Below are Fermi velocity, density of states near the Fermi level and maximum atomic spin moment of 7 crystals that contain aluminium. We calculated them with FLEUR at the LDA (VWN) level. We did not relax the structures again here. They had already been relaxed with PBEsol. The column for mean atomic mass comes from the formula alone.

| crystal | structure | mean atomic mass (u) | mean Fermi velocity (×10⁵ m/s) | DOS within 0.2 eV of the Fermi level (states/eV per atom) | max. spin moment of an atom (μB) |
|---|---|---|---|---|---|
| MnAl | CsCl type | 41 | 2.6 | 1.1 | 1.78 |
| AlCo | WC type | 43 | 4.2 | 0.7 | 0.56 |
| AlFe3 | Fm-3m | 49 | 2.1 | 1.0 | 2.27 |
| AlCoCuRu | P4mm | 63 | 2.4 | 1.3 | 0.88 |
| Al2CoPt | P4/mmm | 77 | 4.3 | 0.5 | 0.56 |
| TiAlCoIr | P4mm | 82 | 2.4 | 0.9 | 0.00 |
| TaAlCoRu | Pmmm | 92 | 3.0 | 0.7 | 0.41 |

A higher mean atomic mass mostly goes with a smaller maximum atomic spin moment here. AlCoCuRu breaks the pattern when set beside AlCo. Its mean atomic mass is higher (63 u against 43 u). Its maximum atomic spin moment, however, is larger (0.88 μB against 0.56 μB).

These results say nothing about whether each crystal can actually be made. Some are known only from calculations.